**Computed distance to the site's neighbours, maximum gap near the Fermi level, change in volume per atom and maximum atomic spin moment of bismuth-doped crystals**

For 10 bismuth-doped crystals, the distance to the site's neighbours, maximum gap near the Fermi level, change in volume per atom and maximum atomic spin moment given below were calculated with r2SCAN using the unnamed code.

```
crystal     crystal structure                      defect  mean distance to neighbours (Å)  max. gap near the Fermi level (eV)  change in volume (%)  max. spin moment of an atom (μB)
ZrSiO4               I4_1/amd  Bi-doped, cell of 48 atoms                             2.03                                 2.6                   3.7                             0.174
SiO2                    I-42d  Bi-doped, cell of 48 atoms                             2.10                                 4.2                   2.9                             0.171
Zr3TiO8                 P-43m  Bi-doped, cell of 48 atoms                             2.10                                 1.7                   2.0                             0.157
SrTiO3                   Amm2  Bi-doped, cell of 30 atoms                             2.14                                 1.1                   6.1                             0.131
ZrO2                   P2_1/c  Bi-doped, cell of 48 atoms                             2.27                                 2.7                   1.3                             0.159
PbTiO3                 P2_1/m  Bi-doped, cell of 30 atoms                             2.44                                 2.3                   0.6                             0.159
Al2CuAsSe2              I-4m2  Bi-doped, cell of 30 atoms                             2.66                                 0.5                   2.4                             0.187
ZnS                  wurtzite  Bi-doped, cell of 36 atoms                             2.76                                 1.8                   3.1                             0.272
AlAgTe2                 I-42d  Bi-doped, cell of 32 atoms                             2.80                                 1.0                   0.6                             0.257
ZnAg2I4                Pmn2_1  Bi-doped, cell of 28 atoms                             3.16                                 1.0                   1.9                             0.441
```

Of all entries, the largest maximum atomic spin moment belongs to Bi-doped ZnAg2I4 (0.441 μB) and the smallest maximum atomic spin moment to Bi-doped SrTiO3 (0.131 μB). The maximum atomic spin moment and the distance to the site's neighbours tend to rise together in this table.

Take Bi-doped ZrSiO4 and Bi-doped SrTiO3. The maximum atomic spin moment of Bi-doped ZrSiO4 is larger, 0.174 μB against 0.131 μB, but its distance to the site's neighbours, 2.03 Å, is smaller than that of Bi-doped SrTiO3, 2.14 Å. A mean maximum atomic spin moment of 0.159 μB applies to the 6 crystals that contain oxygen, while the rest average 0.289 μB.